**Table of volume per atom, longitudinal speed of sound and Poisson's ratio for crystals of space group R-3m**

Calculations with MACE-MPA-0 in MACE gave volume per atom, longitudinal speed of sound and Poisson's ratio for 17 crystals of space group R-3m. The table collects the results.

\begin{tabular}{lrrr}
\hline
crystal & volume per atom (Å³) & longitudinal speed of sound (km/s) & Poisson's ratio \\
\hline
TiMoN2 & 9.907 & 7.7 & 0.32 \\
Mg2ScAl3O8 & 10.345 & 9.1 & 0.28 \\
Zr2TiNb2N5 & 11.181 & 7.7 & 0.33 \\
Zr4Ti2NbN7 & 11.271 & 7.9 & 0.29 \\
ScNbO2 & 11.317 & 8.0 & 0.34 \\
GaIn4N5 & 12.304 & 6.0 & 0.29 \\
Zn2HgO3 & 12.663 & 4.5 & 0.38 \\
TaNbCo4 & 12.766 & 5.5 & 0.36 \\
Ti2Co3Ir3 & 13.346 & 5.4 & 0.29 \\
Y2In3N5 & 13.773 & 5.8 & 0.27 \\
Co3Ge2Se2 & 15.048 & 4.8 & 0.29 \\
MnW3 & 15.219 & 5.2 & 0.30 \\
TaNbSi2 & 16.461 & 5.4 & 0.18 \\
TaNbGe2 & 17.860 & 4.7 & 0.33 \\
Sc3S2 & 19.504 & 6.6 & 0.25 \\
InAuS2 & 24.803 & 3.7 & 0.38 \\
HfSn3Se4S4 & 26.016 & 3.3 & 0.24 \\
\hline
\end{tabular}

Across this table, knowing the volume per atom of a crystal says little about its Poisson's ratio.